**Table of density of states near the Fermi level and formation energy for crystals that contain copper**

Listed are 9 crystals that contain copper with their density of states near the Fermi level and formation energy, each calculated with r2SCAN in VASP.

| crystal | DOS within 0.2 eV of the Fermi level (states/eV per atom) | formation energy (eV/atom) |
|---|---|---|
| LuCuO3 (cubic perovskite) | 0.19 | -1.97 |
| ZnCuO2 (I4_1/amd) | 0.21 | -1.08 |
| Ba2CuTeSe6 (I4/m) | 0.23 | -0.96 |
| ThCu2H2 (P6/mmm) | 0.46 | -0.28 |
| AlCu3 (Fm-3m) | 0.26 | -0.19 |
| AlCuAg (Imma) | 0.21 | -0.11 |
| AlCuAg (C2/m) | 0.23 | -0.06 |
| NiCu2Ag3Sn2 (Pmm2) | 0.34 | 0.09 |
| Cu3Ru (Fm-3m) | 0.74 | 0.30 |

Of the crystals listed, Cu3Ru has the highest formation energy, at 0.30 eV/atom, and LuCuO3 the lowest formation energy, at -1.97 eV/atom. A higher density of states near the Fermi level mostly goes with a higher formation energy. A counterexample is ThCu2H2, whose density of states near the Fermi level of 0.46 states/eV per atom is higher than the 0.23 states/eV per atom of AlCuAg (C2/m), while its formation energy, -0.28 eV/atom, is lower than the -0.06 eV/atom found for AlCuAg (C2/m). For the 3 crystals that contain silver, the formation energy averages -0.03 eV/atom. The remaining crystals average -0.70 eV/atom.